Crystals of space group C2/m: transverse speed of sound, Young's modulus, density and minimum optical phonon frequency

The table lists transverse speed of sound, Young's modulus, density and minimum optical phonon frequency for 15 crystals of space group C2/m. All values were calculated with PET-OMat-S in UPET 0.3.1.

```
crystal     transverse speed of sound (km/s)  Young's modulus (GPa)  density (g/cm³)  min. optical phonon at Γ (cm⁻¹)
TiNbAl6                                4.661                 205.64             3.94                              160
Sc2AlInN4                              4.564                 280.71             5.36                              143
NbCr3C4                                4.290                 303.26             6.55                              −66
Sc4In3N7                               4.257                 273.57             6.06                              110
Ca5SeS4                                3.615                  89.50             2.82                              100
Hf2TiNbO8                              3.579                 239.66             7.14                               37
Co3Ni2                                 3.252                 242.66             9.05                              192
HfTa4NbC4                              3.157                 332.16            13.14                               90
Fe5SnN6                                3.064                 185.52             7.26                               88
NiIr7                                  2.960                 453.83            20.60                               86
HfW5N6                                 2.792                 298.24            14.72                             −263
Ni5Pd2                                 2.675                 188.33             9.86                              113
FePd3                                  2.564                 186.30            11.10                              105
Fe4Co2NiPt                             2.448                 163.36            10.30                              100
AuPd3Sn4                               1.376                  51.12             9.62                               51
```

- The density ranges from 2.82 g/cm³ for Ca5SeS4 to 20.60 g/cm³ for NiIr7.
- Where the transverse speed of sound is higher, the density is mostly lower.
- The tendency does not hold for NiIr7 and AuPd3Sn4. Here NiIr7 has the higher transverse speed of sound, 2.960 km/s against 1.376 km/s, but a higher density, 20.60 g/cm³ against 9.62 g/cm³.
- Splitting the table, the 4 crystals that contain nickel average 12.45 g/cm³ in density. The others average 7.97 g/cm³.

In the table below, a phonon frequency with a minus sign is imaginary. The structure is then not stable in the form given.